The values of elastic constant C44, density and longitudinal speed of sound in the table come from EAM calculations in LAMMPS 22 Jul 2025 on 9 crystals of space group Im-3m.

```
crystal,C44 (GPa),density (g/cm³),longitudinal speed of sound (km/s)
TaW7,150.0,18.979,5.1
CoW7,149.1,17.956,5.0
Ta7Ag,81.9,15.749,4.0
Ta3Mo5,103.7,12.949,5.3
Fe7Pt,127.9,10.552,5.5
AgMo7,106.0,10.149,6.0
FeMo7,113.0,9.938,6.3
Fe7W,130.2,9.868,5.8
Fe4Co3Ni,122.7,8.348,5.5
```

We find no clear link between the density and the elastic constant C44 in this set.